# Band gap, effective electron mass and effective hole mass for a set of crystals that contain silicon

Below are the band gap, effective electron mass and effective hole mass for 9 crystals that contain silicon, calculated with revTPSS as implemented in VASP. These calculations start from structures that had already been relaxed with r2SCAN. The mean atomic mass does not depend on the calculations at all, as it is fixed by the formula.

| crystal | structure | mean atomic mass (u) | band gap (eV) | electron mass (mₑ) | hole mass (mₑ) |
|---|---|---|---|---|---|
| Si7Ge3 | Imm2 | 41 | 0.450 | 0.245 | 0.2 |
| ZrSiC2 | P3m1 | 36 | 0.319 | 0.318 | 0.3 |
| Si3As3N | P6_3/m | 46 | 0.333 | 0.288 | 0.3 |
| Zn4SiGeSn2N8 | P1 | 44 | 1.160 | 0.138 | 0.4 |
| MgCu2SiSe4 | Pmn2_1 | 62 | 1.092 | 0.147 | 0.5 |
| Zn2SiSnN4 | Pc | 42 | 1.465 | 0.182 | 0.9 |
| HfSi3O8 | C2/m | 33 | 3.580 | 0.901 | 1.5 |
| Mg2SiGeO6 | Cc | 25 | 3.572 | 0.403 | 2.3 |
| Cd2SiH2O5 | Imm2 | 33 | 2.422 | 0.401 | 2.4 |

The effective hole mass spans from 0.2 mₑ for Si7Ge3 up to 2.4 mₑ for Cd2SiH2O5. There is a general tendency for the band gap to be larger where the effective hole mass is larger, with some exceptions.

The trend breaks for Cd2SiH2O5 relative to HfSi3O8, where a larger effective hole mass (2.4 mₑ rather than 1.5 mₑ) comes with a band gap that is smaller, namely 2.422 eV rather than 3.580 eV. Averaged over the 3 entries that contain oxygen, the effective hole mass is 2.1 mₑ, while the remaining crystals average 0.4 mₑ.